Calculations with PBEsol in VASP 6.6.1 were carried out for 10 crystals of space group P31m. The table lists the resulting density and Young's modulus.

| crystal | density (g/cm³) | Young's modulus (GPa) |
|---|---|---|
| Mg3SiGe2N6 | 3.95 | 192.3 |
| Al3GaB2As6 | 4.42 | 129.6 |
| MgZn5O6 | 5.22 | 110.5 |
| Mg2Zn3CdO6 | 5.02 | 100.9 |
| Al6SbAs5 | 3.81 | 91.8 |
| MgZn3Cd2O6 | 5.67 | 84.8 |
| BaSr5H3N3 | 4.41 | 60.8 |
| Li2Al3AgTe6 | 5.13 | 39.4 |
| Ca6As3Br2Cl | 3.02 | 21.2 |
| LiAg5I6 | 5.45 | 16.3 |

Sorting the entries by density did not bring any order into the Young's modulus. A mean density of 3.75 g/cm³ was found for the 3 crystals that contain arsenic, compared with 4.98 g/cm³ for the remainder.

The density ranged from 3.02 g/cm³ for Ca6As3Br2Cl to 5.67 g/cm³ for MgZn3Cd2O6. A pair with almost equal density but distinct Young's modulus was MgZn5O6 and Li2Al3AgTe6: 5.22 g/cm³ and 5.13 g/cm³, against 110.5 GPa and 39.4 GPa.